Maximum zone-centre phonon frequency without LO shift, Fermi velocity and density of states near the Fermi level across crystals of space group P4/mmm

Here are 8 crystals of space group P4/mmm with their maximum zone-centre phonon frequency without LO shift, Fermi velocity and density of states near the Fermi level. These values come from PBE calculations run in SIESTA 5.4.2. The mean atomic mass is listed for reference. It is fixed by the composition, not computed.

| crystal | max. phonon at Γ, no LO shift (cm⁻¹) | mean atomic mass (u) | mean Fermi velocity (×10⁵ m/s) | DOS within 0.2 eV of the Fermi level (states/eV per atom) |
|---|---|---|---|---|
| Mg2AgPd | 285 | 65.72 | 9.96 | 0.343 |
| Ga2CuPt | 234 | 99.52 | 8.08 | 0.309 |
| Al3Rh | 310 | 45.96 | 7.20 | 0.393 |
| Ga2NiPt | 194 | 98.30 | 6.12 | 0.464 |
| CuMo | 246 | 79.75 | 5.63 | 0.695 |
| NiW | 229 | 121.27 | 3.78 | 0.965 |
| TaAlCo2 | 344 | 81.45 | 3.50 | 0.769 |
| CoNiW2 | 218 | 121.33 | 2.76 | 1.176 |

The highest maximum zone-centre phonon frequency without LO shift in the table belongs to TaAlCo2 (344 cm⁻¹). The lowest belongs to Ga2NiPt (194 cm⁻¹). There is a general tendency for the mean atomic mass to be lower when the maximum zone-centre phonon frequency without LO shift is higher, but it is a tendency, not a strict rule. Compare NiW with Ga2NiPt. Although NiW has the higher maximum zone-centre phonon frequency without LO shift, 229 cm⁻¹ against 194 cm⁻¹, its mean atomic mass of 121.27 u is higher than that of Ga2NiPt, 98.30 u. If you take the 3 entries that contain nickel, their maximum zone-centre phonon frequency without LO shift averages 214 cm⁻¹. For the others the average is 284 cm⁻¹.